# Change in volume per atom and distance to the site's neighbours of carbon-doped crystals

The change in volume per atom and distance to the site's neighbours shown here for 15 carbon-doped crystals were obtained by calculation, with MACE-MPA-0 as the method and MACE as the program.

```
crystal     crystal structure                     defect  change in volume (%)  mean distance to neighbours (Å)
Li4HN                  I4_1/a  C-doped, cell of 60 atoms                  1.79                            2.158
Si2GeN4                    Cc  C-doped, cell of 28 atoms                  1.18                            1.836
HfTi3N2                  Amm2  C-doped, cell of 24 atoms                  0.73                            2.136
HfTi5N6                  C2/m  C-doped, cell of 24 atoms                  0.36                            2.153
Ti2InN               P6_3/mmc  C-doped, cell of 32 atoms                  0.35                            2.122
Zr5HfN6                  P2/m  C-doped, cell of 24 atoms                  0.35                            2.282
TaNbN2                   Imm2  C-doped, cell of 32 atoms                  0.34                            2.230
Zr4O                      R-3  C-doped, cell of 30 atoms                  0.29                            2.278
AcN                  wurtzite  C-doped, cell of 48 atoms                 -0.05                            2.627
YSc3B8                 P6/mmm  C-doped, cell of 24 atoms                 -1.30                            1.728
Y3BePS4                 P-43m  C-doped, cell of 36 atoms                 -1.67                            2.879
In6SbAs2P3               P31m  C-doped, cell of 36 atoms                 -2.16                            2.273
Al5SbAs4                  R3m  C-doped, cell of 30 atoms                 -3.14                            2.024
Si3Ge                    Imm2  C-doped, cell of 32 atoms                 -3.55                            2.063
Si5Ge2                   Imm2  C-doped, cell of 28 atoms                 -4.32                            2.023
```

Of all the crystals listed, C-doped Y3BePS4 has the largest distance to the site's neighbours (2.879 Å) and C-doped YSc3B8 the smallest (1.728 Å). We see no systematic link between the distance to the site's neighbours and the change in volume per atom among these crystals.

A close match in distance to the site's neighbours does not guarantee one in change in volume per atom. C-doped Zr4O and C-doped In6SbAs2P3, at 2.278 Å and 2.273 Å, have changes in volume per atom of 0.29 % and -2.16 %. Averaged over the 3 crystals that contain germanium, the distance to the site's neighbours comes to 1.974 Å. For the remaining crystals the mean is 2.241 Å.